For 6 crystals that contain gallium we have calculated the band gap and maximum atomic spin moment with rev-vdW-DF2, using VASP 6.6.1, and the results are collected in the following table. Unlike the other columns, the mean atomic mass is not calculated but simply read off from the formula.

| crystal | band gap (eV) | max. spin moment of an atom (μB) | mean atomic mass (u) |
|---|---|---|---|
| CrGaS2I2 (Pmm2) | 0.4 | 2.830 | 73.3 |
| CrGaS2Br2 (Pmm2) | 0.4 | 2.840 | 57.6 |
| CrGaS2Cl2 (Pmm2) | 0.2 | 2.838 | 42.8 |
| MnGa2S4 (R3m) | 0.0 | 3.825 | 46.1 |
| Ga2FeS4 (P-3m1) | 0.0 | 3.237 | 46.2 |
| MnGa2GeTe5 (P3m1) | 0.0 | 3.499 | 100.6 |

- Of the crystals in the table, MnGa2S4 has the largest maximum atomic spin moment, 3.825 μB, and CrGaS2I2 the smallest, 2.830 μB.
- In most cases, a crystal with a larger maximum atomic spin moment has a smaller band gap, though this should be read as a tendency rather than a strict rule.
- The tendency does not hold for CrGaS2Br2 and CrGaS2Cl2. With a larger maximum atomic spin moment (2.840 μB against 2.838 μB), CrGaS2Br2 still has a larger band gap (0.4 eV against 0.2 eV).
- The crystals CrGaS2I2 and CrGaS2Cl2 have nearly the same maximum atomic spin moment, 2.830 μB and 2.838 μB, yet their band gap differs clearly, at 0.4 eV for CrGaS2I2 and 0.2 eV for CrGaS2Cl2.
- Averaging over the 3 crystals that contain chromium, we obtain a maximum atomic spin moment of 2.836 μB, whereas the rest of the table gives 3.520 μB.
- Along CrGaS2Cl2 2.838 μB, CrGaS2Br2 2.840 μB, CrGaS2I2 2.830 μB, where only one element changes and it descends its group, the maximum atomic spin moment shows no consistent rise or fall.